The table below lists distance to the site's neighbours and substitution energy for 11 sulfur-doped crystals. All values are calculated, using r2SCAN+rVV10 in the unnamed plane-wave code.

\begin{tabular}{lrrrr}
\hline
crystal & crystal structure & defect & mean distance to neighbours (Å) & substitution energy (eV) \\
\hline
BN & wurtzite & S-doped, cell of 72 atoms & 1.7851 & 9.071 \\
BaTiO3 & Amm2 & S-doped, cell of 40 atoms & 2.3177 & 4.090 \\
Ti2O & CdI2 type & S-doped, cell of 27 atoms & 2.2669 & 4.032 \\
LiNbO3 & R-3 & S-doped, cell of 40 atoms & 2.3891 & 3.576 \\
MnCN2 & R-3m & S-doped, cell of 32 atoms & 1.5829 & 2.903 \\
RuO2 & Pa-3 & S-doped, cell of 48 atoms & 2.1271 & 2.550 \\
NiBr2 & – & S-doped, sheet, cell of 36 atoms & 2.2862 & 1.786 \\
CdGeP2 & I-42d & S-doped, cell of 32 atoms & 2.5293 & 0.198 \\
Ge2Sb2Te5 & P-3m1 & S-doped, cell of 36 atoms & 3.0719 & -0.154 \\
InSe & R3m & S-doped, cell of 28 atoms & 2.5369 & -0.173 \\
ThSeO & P4/nmm & S-doped, cell of 24 atoms & 3.2278 & -0.434 \\
\hline
\end{tabular}

Of all these crystals, S-doped BN has the highest substitution energy and S-doped ThSeO the lowest. The values are 9.071 eV and -0.434 eV. Crystals with a larger distance to the site's neighbours mostly have a lower substitution energy. It's a tendency, not a rule. S-doped MnCN2 and S-doped BaTiO3 are a counterexample. With 2.3177 Å against 1.5829 Å, S-doped BaTiO3 has the larger distance to the site's neighbours. But its substitution energy is higher: 4.090 eV, against 2.903 eV for S-doped MnCN2.

The energies are for neutral defects, with atoms exchanged with the pure elements.